Computed electron affinity and minimum direct gap across films that contain oxygen

This table gives the electron affinity and minimum direct gap of 7 films that contain oxygen as calculated with HSEsol in VASP. All calculations start from structures that were relaxed earlier with PBEsol.

```
crystal         crystal structure                   film  electron affinity (eV)  minimum direct gap (eV)
SiGeN2O(010)                   Cm                  4.5 Å                     5.1                      2.1
TiGeO4(100)                Pmn2_1                  7.3 Å                     4.0                      3.3
Sc2BiBrO4(101)                  –  7 Å, O at the surface                     2.2                      4.2
ZrO2(100)                P4_2/nmc                  8.9 Å                     1.6                      4.6
Al2O3(0001)                  R-3c                  4.3 Å                     1.9                      4.9
SiO2(100)                  rutile                  8.4 Å                     3.5                      6.6
BeO(001)                 P4_2/mnm                  6.7 Å                     1.4                      6.9
```

In most pairs of crystals, the one with the larger electron affinity has the smaller minimum direct gap. The electron affinity of SiO2(100) is larger than that of ZrO2(100), 3.5 eV compared with 1.6 eV, and still its minimum direct gap is larger: 6.6 eV for SiO2(100), 4.6 eV for ZrO2(100).